Computed surface energy, electron affinity, minimum direct gap and ionisation energy for films with (10-10) faces

For 11 films with (10-10) faces I have computed the surface energy, electron affinity, minimum direct gap and ionisation energy with LDA, using CP2K. The results are collected in the table below.

| crystal | crystal structure | film | surface energy (J/m²) | electron affinity (eV) | minimum direct gap (eV) | ionisation energy (eV) |
|---|---|---|---|---|---|---|
| AlN(10-10) | wurtzite | 13.5 Å | 2.494 | 2.92 | 3.1 | 5.87 |
| InN(10-10) | wurtzite | 9.1 Å | 1.492 | 5.12 | 0.3 | 5.47 |
| AlGaCu2O4(10-10) | P-3m1 | 5.0 Å | 1.037 | 4.31 | 1.7 | 5.30 |
| ZnS(10-10) | P6_3mc | 4.4 Å | 1.032 | 4.19 | 0.7 | 4.85 |
| AlP(10-10) | wurtzite | 13.4 Å | 0.981 | 4.14 | 1.9 | 5.79 |
| CdCN2(10-10) | R-3m | 6.1 Å | 0.857 | 4.96 | 0.6 | 5.51 |
| CdS(10-10) | NiAs type | 6.6 Å | 0.633 | 5.01 | 0.8 | 5.82 |
| MgTe(10-10) | NiAs type | 14.5 Å | 0.604 | 5.07 | 1.2 | 6.07 |
| ZnSe(10-10) | wurtzite | 3.4 Å | 0.408 | 3.41 | 2.4 | 5.77 |
| Cs2ZrF6(10-10) | P-3m1 | 5.4 Å | 0.290 | 0.79 | 6.6 | 7.35 |
| B6AsP2N3(10-10) | P31m | 8.7 Å | 0.137 | 4.17 | 0.6 | 4.69 |

The electron affinity ranges from 0.79 eV for Cs2ZrF6(10-10) to 5.12 eV for InN(10-10). Looking down the table, I see that the crystals with a larger minimum direct gap mostly show a smaller electron affinity. I note an exception in MgTe(10-10) and B6AsP2N3(10-10). Although MgTe(10-10) has a larger minimum direct gap (1.2 eV) than B6AsP2N3(10-10) (0.6 eV), its electron affinity of 5.07 eV is larger than the 4.17 eV found for B6AsP2N3(10-10).